Density of states near the Fermi level and substitution energy of lanthanum-doped crystals

Below are the density of states near the Fermi level and substitution energy for 11 lanthanum-doped crystals. I computed every value with PBEsol in GPAW.

```
crystal    crystal structure                      defect  DOS within 0.4 eV of the Fermi level (states/eV per atom)  substitution energy (eV)
Y                        hcp  La-doped, cell of 36 atoms                                                      1.645                      0.10
Ba                       bcc  La-doped, cell of 32 atoms                                                      1.413                      0.69
Ti3AlC                 Pm-3m  La-doped, cell of 40 atoms                                                      0.656                      3.45
BaSrAlGa3               P3m1  La-doped, cell of 24 atoms                                                      0.611                     −0.42
HfWO4                 P4/mmm  La-doped, cell of 24 atoms                                                      0.514                     −0.11
BaGa6Ir               P4/mmm  La-doped, cell of 32 atoms                                                      0.374                     −0.70
BaNi2P4               I4/mmm  La-doped, cell of 28 atoms                                                      0.346                     −0.33
SrAl4                 I4/mmm  La-doped, cell of 25 atoms                                                      0.335                     −0.53
BaSrSi4                 P2/m  La-doped, cell of 24 atoms                                                      0.331                     −0.52
Lu2Al8Co              P4/mmm  La-doped, cell of 33 atoms                                                      0.314                      0.72
YTaBe2Si2              P-3m1  La-doped, cell of 24 atoms                                                      0.229                      0.69
```

Of all rows, La-doped Y shows the highest density of states near the Fermi level, at 1.645 states/eV per atom. The lowest density of states near the Fermi level belongs to La-doped YTaBe2Si2, at 0.229 states/eV per atom. Sorting by the substitution energy does not bring the density of states near the Fermi level into any recognisable order.

All defects are neutral, and the energies are for atoms exchanged with the pure elements.